## Crystals that contain carbon: calculated longitudinal speed of sound, transverse speed of sound and mean nearest-neighbour distance

Calculations with PET-MAD-S 1.6 in UPET supplied the longitudinal speed of sound, transverse speed of sound and mean nearest-neighbour distance shown here for 14 crystals that contain carbon. Only the formula is needed for the mean atomic mass, so it is not a result of the calculations.

```
crystal     structure  mean atomic mass (u)  longitudinal speed of sound (km/s)  transverse speed of sound (km/s)  mean nearest-neighbour distance (Å)
SiGe6Sn4C          Cm                 79.23                                4.53                               2.6                                2.314
SnPbC2           P3m1                 87.48                                4.74                               2.9                                2.219
HfNb2C       P6_3/mmc                 94.08                                4.81                               2.3                                2.430
HfTaC2         P4/mmm                 95.87                                5.77                               3.4                                2.268
W4C3             Cmmm                110.20                                6.01                               3.3                                2.150
Hf4Ta2NbC7       C2/m                 89.49                                6.05                               3.6                                2.259
NbVRuC          P-6m2                 64.23                                6.23                               2.9                                2.234
Ta3V2C5          C2/m                 70.48                                6.25                               3.6                                2.118
Sc3CdC          Pm-3m                 51.86                                6.46                               4.1                                2.451
Zr2Hf2C3N        R-3m                 73.68                                6.64                               4.0                                2.296
Ge5PbC6          P3m1                 53.53                                6.90                               4.2                                1.995
Ti4AlInC2       P-6m2                 44.66                                7.27                               4.5                                2.321
Si5PbC6          P3m1                 34.97                                8.55                               5.2                                1.907
Ti2VCN2        I4/mmm                 31.12                                9.11                               5.2                                2.073
```

Across the table, longitudinal speed of sound mostly increases along with transverse speed of sound, so a higher transverse speed of sound tends to mean a higher longitudinal speed of sound. For HfTaC2 (transverse speed of sound 3.4 km/s, longitudinal speed of sound 5.77 km/s) and NbVRuC (transverse speed of sound 2.9 km/s, longitudinal speed of sound 6.23 km/s), the tendency fails: the higher transverse speed of sound belongs to HfTaC2, yet its longitudinal speed of sound is lower.

These calculations leave open whether each crystal can be made. Some are known only on paper.